### Effective hole mass and band gap of crystals that contain carbon

This table holds effective hole mass and band gap for 12 crystals that contain carbon. The calculations used PBEsol as implemented in GPAW 26.7.0. All crystal structures had been relaxed with PBE before these calculations. The mean atomic mass is not a calculated result. It follows from the formula.

<table>
<tr><th>crystal</th><th>structure</th><th>hole mass (mₑ)</th><th>band gap (eV)</th><th>mean atomic mass (u)</th></tr>
<tr><td>HfSiC2</td><td>P6_3mc</td><td>0.4</td><td>1.0</td><td>57.65</td></tr>
<tr><td>CdCO3</td><td>R-3c</td><td>1.7</td><td>2.5</td><td>34.48</td></tr>
<tr><td>GeSiC2</td><td>P-4m2</td><td>0.4</td><td>1.4</td><td>31.18</td></tr>
<tr><td>ZrSi2C3</td><td>P6_3mc</td><td>0.3</td><td>0.6</td><td>30.57</td></tr>
<tr><td>HfTiSi8C10</td><td>Cm</td><td>0.8</td><td>0.9</td><td>28.56</td></tr>
<tr><td>Si7SnC8</td><td>Pm</td><td>0.7</td><td>1.4</td><td>25.71</td></tr>
<tr><td>ZrSi5C6</td><td>P3m1</td><td>0.3</td><td>0.7</td><td>25.31</td></tr>
<tr><td>TiSiC2</td><td>P-4m2</td><td>1.2</td><td>0.4</td><td>24.99</td></tr>
<tr><td>Ti3CO8</td><td>P3m1</td><td>1.6</td><td>2.5</td><td>23.63</td></tr>
<tr><td>TiCO4</td><td>I4_1/amd</td><td>2.0</td><td>2.0</td><td>20.65</td></tr>
<tr><td>SiCO4</td><td>P321</td><td>1.7</td><td>5.7</td><td>17.35</td></tr>
<tr><td>MgCO3</td><td>R-3c</td><td>3.2</td><td>4.9</td><td>16.86</td></tr>
</table>

Where the effective hole mass is larger, the band gap is usually larger too. TiSiC2 is an exception. Its effective hole mass is larger than that of HfSiC2 (1.2 mₑ against 0.4 mₑ), but its band gap is smaller (0.4 eV against 1.0 eV). The mean effective hole mass is 2.0 mₑ for the 5 crystals that contain oxygen and 0.6 mₑ for the rest.